### Calculated volume per atom, minimum direct gap and formation energy of crystals that contain sulfur

Table below has 13 crystals that contain sulfur. Columns: volume per atom, minimum direct gap and formation energy. All values calculated with PBEsol in VASP. Some of these crystals exist only on paper. Whether all of them can be made is not shown by these calculations.

| crystal | volume per atom (Å³) | minimum direct gap (eV) | formation energy (eV/atom) |
|---|---|---|---|
| GePbTeS (R3m) | 26.0 | 0.414 | −0.2861 |
| BeAg2GeS4 (I-42m) | 19.2 | 0.632 | −0.4051 |
| ZnBeTeS (R3m) | 20.9 | 0.900 | −0.4631 |
| Zn5Te2SeS2 (R3m) | 23.2 | 0.271 | −0.5589 |
| BeS (rock salt) | 12.1 | 4.287 | −0.6109 |
| Zn2Cd2SeS3 (Cm) | 22.6 | 1.214 | −0.6569 |
| Al2Se2S (Cm) | 23.4 | 1.214 | −0.8744 |
| MgZn2CdS4 (R3m) | 21.4 | 1.591 | −0.8902 |
| MgZn2S3 (Pmn2_1) | 20.3 | 2.345 | −1.0048 |
| BeS (P4_2/mnm) | 14.9 | 3.748 | −1.0391 |
| Mg4Se3S (Cm) | 25.2 | 2.635 | −1.2666 |
| Sc2AlInS6 (R3) | 20.0 | 1.448 | −1.3470 |
| KScS2 (R-3m) | 22.3 | 2.417 | −1.8034 |

Where the formation energy is higher, the minimum direct gap is mostly smaller. BeS (rock salt) and Sc2AlInS6 go against this. Formation energy: −0.6109 eV/atom for BeS (rock salt), −1.3470 eV/atom for Sc2AlInS6. Minimum direct gap: 4.287 eV for BeS (rock salt), 1.448 eV for Sc2AlInS6. So BeS (rock salt) has the higher formation energy but the larger minimum direct gap.